Below are the surface energy and mean nearest-neighbour distance of 10 films with (10-10) faces. Every value was computed with MACE-MPA-0+D3(BJ) using MACE 0.3.16.

```
crystal               crystal structure    film  surface energy (J/m²)  mean nearest-neighbour distance (Å)
ZnTe(10-10)                    wurtzite  11.1 Å                   0.37                               2.6107
InP(10-10)                     wurtzite  14.6 Å                   0.72                               2.5335
Al3In3Sb2AsP3(10-10)               P31m  18.9 Å                   0.41                               2.4891
Sc2GaInO6(10-10)                  P-3m1  11.7 Å                   1.10                               2.0333
MgZnO2(10-10)                      R-3m   4.4 Å                   2.30                               1.9222
AlInCu2O4(10-10)                  P-3m1  13.3 Å                   0.70                               1.8980
GaN(10-10)                     wurtzite  11.0 Å                   1.90                               1.8969
InCuO2(10-10)                      R-3m   5.7 Å                   1.40                               1.8909
AlN(10-10)                     wurtzite   8.1 Å                   2.47                               1.8335
GaSiO3(10-10)                     P-31m   8.1 Å                   1.29                               1.7486
```

There is a general tendency here: where the surface energy is higher, the mean nearest-neighbour distance is usually smaller. This does not hold for MgZnO2(10-10) and GaSiO3(10-10). The surface energy of MgZnO2(10-10) is higher (2.30 J/m² against 1.29 J/m²), but its mean nearest-neighbour distance of 1.9222 Å is larger than the 1.7486 Å of GaSiO3(10-10). The surface energy ranges from 0.37 J/m² for ZnTe(10-10) up to 2.47 J/m² for AlN(10-10).